All values in the table are calculated results: the minimum direct gap, mean nearest-neighbour distance and energy above the bulk of 11 single layers, obtained with PBE+D3(BJ) in the unnamed plane-wave code.

| crystal | minimum direct gap (eV) | mean nearest-neighbour distance (Å) | energy above the bulk (J/m²) |
|---|---|---|---|
| MgSn2O3 | 2.25 | 2.12 | 0.36 |
| Mo3Se5S | 1.60 | 2.48 | 0.55 |
| GaIn3Se4 | 1.69 | 2.59 | 0.30 |
| PtSnSe4 | 1.27 | 2.56 | 0.43 |
| Bi4SeS5 | 1.42 | 2.78 | 0.36 |
| LuTlAsCl | 2.40 | 2.82 | 0.26 |
| GeSnSe2S2 | 0.45 | 2.52 | 0.35 |
| MgSn3O4 | 0.38 | 2.11 | 0.74 |
| Sc2Br3F3 | 3.19 | 2.29 | 0.18 |
| Bi2TeSeS | 1.33 | 2.89 | 0.40 |
| ScInTe3 | 1.10 | 2.88 | 0.44 |

We looked for a link between the energy above the bulk and the mean nearest-neighbour distance, but in this table there is no clear one. Of all the crystals in the table, Bi2TeSeS has the largest mean nearest-neighbour distance (2.89 Å) and MgSn3O4 the smallest (2.11 Å).